For 7 crystals of three elements, the density and volume per atom given here were calculated with r2SCAN, using GPAW. The mean atomic mass is taken from the formula of each crystal, not from the calculations.

| crystal | structure | mean atomic mass (u) | density (g/cm³) | volume per atom (Å³) |
|---|---|---|---|---|
| BaTiO3 | cubic perovskite | 46.6 | 6.02 | 12.9 |
| Ti2GaC | P6_3/mmc | 44.4 | 5.41 | 13.6 |
| Ti2AlC | P6_3/mmc | 33.7 | 4.04 | 13.8 |
| GaGeTe | R-3m | 90.0 | 5.20 | 28.7 |
| Bi2Te2Se | R-3m | 150.4 | 7.29 | 34.2 |
| BiTeBr | P3m1 | 138.8 | 6.32 | 36.5 |
| CsSnI3 | cubic perovskite | 126.5 | 4.39 | 47.8 |

The density and the mean atomic mass tend to rise together: a higher density usually comes with a higher mean atomic mass. Not every pair follows the pattern. For BaTiO3 and CsSnI3, the densities are 6.02 g/cm³ and 4.39 g/cm³, so BaTiO3 has the higher density, yet the mean atomic masses are 46.6 u and 126.5 u, and the mean atomic mass of BaTiO3 is the lower one. The lower density of CsSnI3 compared with BaTiO3 comes from its volume per atom, 47.8 Å³ against 12.9 Å³. This outweighs the heavier atoms of CsSnI3, since density is simply mean atomic mass over volume per atom. The density is highest for Bi2Te2Se and lowest for Ti2AlC, with values of 7.29 g/cm³ and 4.04 g/cm³.